Computed density of states near the Fermi level, mean nearest-neighbour distance and work function of films with (100) faces

This data set lists the density of states near the Fermi level, mean nearest-neighbour distance and work function of 8 films with (100) faces, all calculated with PBE in SIESTA 5.4.2.

```
crystal,crystal structure,film,DOS within 0.2 eV of the Fermi level (states/eV per atom),mean nearest-neighbour distance (Å),work function (eV)
RbHg2(100),Imma,5.3 Å,0.394,3.22,1.66
NiPtSi2(100),Pmn2_1,7.0 Å,0.434,2.33,4.71
Al4CuRh(100),I422,12.0 Å,0.448,2.53,4.03
SrPd2As2(100),I4/mmm,4.4 Å,0.490,2.62,3.73
NiPtSiGe(100),Pmn2_1,3.6 Å,0.608,2.40,4.74
TiCd(100),P4/nmm,10.0 Å,1.020,2.81,3.17
TaWMo(100),Fmm2,6.3 Å,1.380,2.61,3.33
CoNi3Pt2(100),–,"13 Å, Pt at the surface",1.402,2.53,5.12
```

The mean nearest-neighbour distance ranges from 2.33 Å for NiPtSi2(100) to 3.22 Å for RbHg2(100). The mean nearest-neighbour distance and the work function tend to run in opposite directions here: a larger mean nearest-neighbour distance usually comes with a smaller work function. CoNi3Pt2(100) and NiPtSi2(100) go against this tendency. The mean nearest-neighbour distance of CoNi3Pt2(100) (2.53 Å) is larger than that of NiPtSi2(100) (2.33 Å), yet its work function (5.12 eV) is larger than the work function of NiPtSi2(100) (4.71 eV).